A table of minimum direct gap, mean nearest-neighbour distance, surface energy and ionisation energy for films with (010) faces

For 11 films with (010) faces, the table gives the minimum direct gap, mean nearest-neighbour distance, surface energy and ionisation energy. These are calculated values, obtained with PBE in Quantum ESPRESSO.

\begin{tabular}{lrrrrrr}
\hline
crystal & crystal structure & film & minimum direct gap (eV) & mean nearest-neighbour distance (Å) & surface energy (J/m²) & ionisation energy (eV) \\
\hline
CaCl2(010) & Pnnm & 13.0 Å & 5.39 & 2.71 & 0.234 & 7.9 \\
Cd5Te3Se2(010) & Cm & 6.9 Å & 1.42 & 2.70 & 0.237 & 5.4 \\
Ge2TeS(010) & Cm & 6.1 Å & 1.02 & 2.51 & 0.286 & 5.0 \\
Ta2O5(010) & Cmmm & 19.7 Å & 1.99 & 1.95 & 0.596 & 5.6 \\
Al3As2P(010) & Imm2 & 18.0 Å & 1.53 & 2.41 & 0.714 & 5.4 \\
ZrTiPb2O6(010) & Amm2 & 4.0 Å & 1.59 & 1.98 & 0.879 & 4.9 \\
AlInO3(010) & Cc & 6.1 Å & 2.06 & 1.80 & 1.131 & 6.4 \\
Sc2TiSiO7(010) & Cm & 8.8 Å & 3.83 & 1.78 & 1.141 & 6.4 \\
HfTiO4(010) & Pc & 15.0 Å & 2.91 & 1.90 & 1.286 & 7.2 \\
SiGeO4(010) & Pc & 14.3 Å & 2.86 & 1.65 & 1.374 & 8.0 \\
YSc2AlN4(010) & C2/m & 8.0 Å & 0.97 & 2.06 & 2.080 & 3.4 \\
\hline
\end{tabular}

If you sort the crystals by minimum direct gap, the ionisation energy mostly increases along with it, though a few crystals break the pattern. The trend does not hold for ZrTiPb2O6(010) and Cd5Te3Se2(010). With 1.59 eV against 1.42 eV, ZrTiPb2O6(010) has the larger minimum direct gap, and still its ionisation energy, at 4.9 eV, is lower than that of Cd5Te3Se2(010), at 5.4 eV. The minimum direct gap is largest for CaCl2(010), with 5.39 eV, and smallest for YSc2AlN4(010), with 0.97 eV.